Crystals of space group I-42m: band gaps

For 11 crystals of space group I-42m, we calculated the band gaps. The calculations used PBE and were carried out in CP2K. The geometries used here were relaxed in advance with PBEsol. The calculations did not produce the mean atomic mass. It follows from the formula of each crystal.

| crystal | band gap (eV) | mean atomic mass (u) |
|---|---|---|
| CaLi2GeO4 | 4.34 | 23.8 |
| LaScAl2O6 | 3.07 | 33.4 |
| KLaTi2O6 | 1.93 | 37.0 |
| GeSn3O8 | 0.94 | 46.4 |
| Ta3NbGa4O16 | 2.11 | 48.8 |
| MnCu2SnS4 | 0.00 | 53.6 |
| Y2ZrPbO6 | 2.27 | 57.2 |
| LiHf2SbO6 | 1.81 | 58.2 |
| Cu2ZnSnSe4 | 0.00 | 78.4 |
| ZnAu2GeS4 | 0.00 | 82.5 |
| Tl2CdGeTe4 | 0.00 | 138.0 |

Among the crystals, 7 contain oxygen. Their mean band gap is 2.35 eV, compared with 0.00 eV for the others. Crystals with a larger band gap tend to have a lower mean atomic mass. Y2ZrPbO6 and GeSn3O8 break the pattern. The band gap of Y2ZrPbO6, 2.27 eV, is larger than the 0.94 eV of GeSn3O8. Even so, its mean atomic mass is higher: 57.2 u against 46.4 u.